**Change in volume per atom, distance to the site's neighbours and substitution energy of point defects in crystals that contain germanium**

The table below lists 12 point defects in crystals that contain germanium with their change in volume per atom, distance to the site's neighbours and substitution energy, all of them calculated with r2SCAN in the unnamed code.

<table>
<tr><th>crystal</th><th>crystal structure</th><th>defect</th><th>change in volume (%)</th><th>mean distance to neighbours (Å)</th><th>substitution energy (eV)</th></tr>
<tr><td>Y3Ge5</td><td>P-62c</td><td>Lu-doped, cell of 32 atoms</td><td>-0.499</td><td>3.086</td><td>0.391</td></tr>
<tr><td>Sc5Ge3</td><td>P6_3/mcm</td><td>Hf-doped, cell of 32 atoms</td><td>-0.261</td><td>2.866</td><td>0.519</td></tr>
<tr><td>CuAgHgGeTe4</td><td>I-4</td><td>Na-doped, cell of 40 atoms</td><td>0.195</td><td>2.997</td><td>-1.106</td></tr>
<tr><td>Ge15Sn</td><td>P3m1</td><td>As-doped, cell of 48 atoms</td><td>0.470</td><td>2.522</td><td>0.535</td></tr>
<tr><td>Si3Ge</td><td>P2/m</td><td>Al-doped, cell of 32 atoms</td><td>0.811</td><td>2.436</td><td>0.772</td></tr>
<tr><td>TiTaSi2Ge2</td><td>C2</td><td>Hf-doped, cell of 36 atoms</td><td>0.861</td><td>2.920</td><td>-0.387</td></tr>
<tr><td>SiGe</td><td>R-3m</td><td>Mg-doped, cell of 28 atoms</td><td>1.390</td><td>2.550</td><td>1.874</td></tr>
<tr><td>Ge3N4</td><td>P6_3/m</td><td>Te-doped, cell of 28 atoms</td><td>1.478</td><td>2.094</td><td>5.169</td></tr>
<tr><td>GeSnSeS3</td><td>C2/m</td><td>Br-doped, cell of 24 atoms</td><td>1.808</td><td>2.883</td><td>-0.466</td></tr>
<tr><td>Si4GeSn3</td><td>P-43m</td><td>Bi-doped, cell of 32 atoms</td><td>2.663</td><td>2.747</td><td>1.260</td></tr>
<tr><td>Cu2GeS3</td><td>Imm2</td><td>Bi-doped, cell of 30 atoms</td><td>3.024</td><td>2.661</td><td>0.641</td></tr>
<tr><td>MgGeN2</td><td>Pna2_1</td><td>P-doped, cell of 32 atoms</td><td>4.349</td><td>2.307</td><td>2.149</td></tr>
</table>

Of all the crystals here, the substitution energy is highest for Te-doped Ge3N4 (5.169 eV) and lowest for Na-doped CuAgHgGeTe4 (-1.106 eV). On the whole, the higher the substitution energy, the smaller the distance to the site's neighbours, as a rule rather than without fail. The tendency does not hold for every pair. Bi-doped Si4GeSn3 has the higher substitution energy (1.260 eV against 0.535 eV for As-doped Ge15Sn), yet its distance to the site's neighbours of 2.747 Å is larger than that of As-doped Ge15Sn, at 2.522 Å. Here the defects carry no charge, and their energies assume atoms are exchanged with the pure elements.